Computed lattice parameter a and density of states near the Fermi level of crystals of space group P2/m that contain tellurium

I ran PBE+D3(BJ) calculations in the unnamed plane-wave code for 7 crystals of space group P2/m that contain tellurium, and the table collects the resulting lattice parameter a and density of states near the Fermi level.

```
crystal,a (Å),DOS within 0.2 eV of the Fermi level (states/eV per atom)
TiSnTe4,6.1809,0.52
In4Te3S3,7.0363,0.19
NbPtTe4,5.7721,0.65
NbSnTe4,6.2399,0.47
TaGaTe4,6.2427,0.51
TiVTe4,6.3360,0.58
ZrHfTe2Se2,6.4092,0.21
```

If you compare densities of states near the Fermi level and lattice parameters a, the crystals with the higher densities of states near the Fermi level mostly have the smaller lattice parameters a. An example that does not fit is TiVTe4 against NbSnTe4: 0.58 states/eV per atom against 0.47 states/eV per atom in density of states near the Fermi level, but 6.3360 Å against 6.2399 Å in lattice parameter a, so the lattice parameter a of TiVTe4 is larger. Looking at the lattice parameter a, the range runs from 5.7721 Å for NbPtTe4 up to 7.0363 Å for In4Te3S3.